Computed Poisson's ratio, birefringence, shear modulus and elastic constant C12 of selected crystals that contain silicon

We calculated the Poisson's ratio, birefringence, shear modulus and elastic constant C12 of 7 crystals that contain silicon with PBEsol, using VASP 6.6.1. The table shows the results.

| crystal | structure | Poisson's ratio | birefringence, extraordinary less ordinary index | shear modulus (GPa) | C12 (GPa) |
|---|---|---|---|---|---|
| ZrSi5N8 | F-43m | 0.28 | 0.000 | 137 | 210 |
| VCoSi | half-Heusler | 0.27 | 0.000 | 112 | 140 |
| Hf3Si3N8 | R3 | 0.29 | −0.066 | 76 | 116 |
| Mg2SiSnN4 | I-4 | 0.28 | 0.093 | 77 | 103 |
| HfSiO4 | I4_1/amd | 0.30 | 0.058 | 111 | 73 |
| LuNbSi2O8 | I-4m2 | 0.30 | 0.087 | 103 | 67 |
| Na2CdSiS4 | I-42m | 0.42 | −0.249 | 7 | 41 |

- ZrSi5N8 has the highest elastic constant C12 in the table, 210 GPa, and Na2CdSiS4 has the lowest, 41 GPa.
- The elastic constant C12 and the Poisson's ratio tend to move in opposite directions: a higher elastic constant C12 usually goes with a lower Poisson's ratio.
- The tendency does not hold for ZrSi5N8 and VCoSi. Although the elastic constant C12 of ZrSi5N8 is higher (210 GPa against 140 GPa), its Poisson's ratio is higher (0.28 against 0.27).
- Taking the 3 crystals that contain nitrogen separately, their mean elastic constant C12 is 143 GPa, compared with 80 GPa for the remaining crystals.